Defect formation energy and maximum shift of a host atom in a set of point defects in crystals that contain ruthenium

Below you'll find defect formation energy and maximum shift of a host atom of 13 point defects in crystals that contain ruthenium, as calculated with PET-OMAD-S in UPET 0.3.1.

| crystal | crystal structure | defect | defect formation energy (eV) | max. shift of a host atom (Å) |
|---|---|---|---|---|
| NbRu3O8 | Cmmm | Ru vacancy (site 2 of 2), cell of 23 atoms | 2.462 | 0.2 |
| AlRu | CsCl type | B interstitial, cell of 33 atoms | 0.903 | 0.5 |
| HfTiRuN3 | P3m1 | Ti vacancy, cell of 23 atoms | 2.552 | 0.1 |
| NbRu6Mo | P4/mmm | C interstitial, +2% biaxial strain in the (001) plane, cell of 33 atoms | −0.894 | 0.1 |
| SrHfRu2Si2 | P4mm | Ru-on-Hf antisite, cell of 24 atoms | 2.491 | 0.2 |
| NbAlRu2 | Heusler | Nb-on-Al antisite, cell of 32 atoms | 1.771 | 0.0 |
| TiIr2RuO8 | Cmm2 | Ir vacancy (site 2 of 2), cell of 23 atoms | 2.771 | 0.3 |
| Ru3Mo | P6_3/mmc | Mo vacancy, cell of 23 atoms | 3.972 | 0.1 |
| LaRu2Si2 | I4/mmm | Ru vacancy, cell of 24 atoms | 2.395 | 0.1 |
| RuSi | P2_13 | Ru vacancy, cell of 31 atoms | −0.044 | 0.2 |
| Al2CuRu | Amm2 | Cu-on-Al antisite (next to 6 Cu and 2 Ru), cell of 24 atoms | 0.847 | 0.1 |
| NiRuSiGe | P2_1 | Si-on-Ge antisite, cell of 32 atoms | −0.655 | 0.1 |
| Ru4SiGe3 | R3 | Ru vacancy (next to 6 Ge, 6 Ru and 1 Si), cell of 31 atoms | 0.703 | 0.2 |

Maximum shift of a host atom and defect formation energy show no clear relation here. All defects here are neutral, with energies given for atoms exchanged with the pure elements.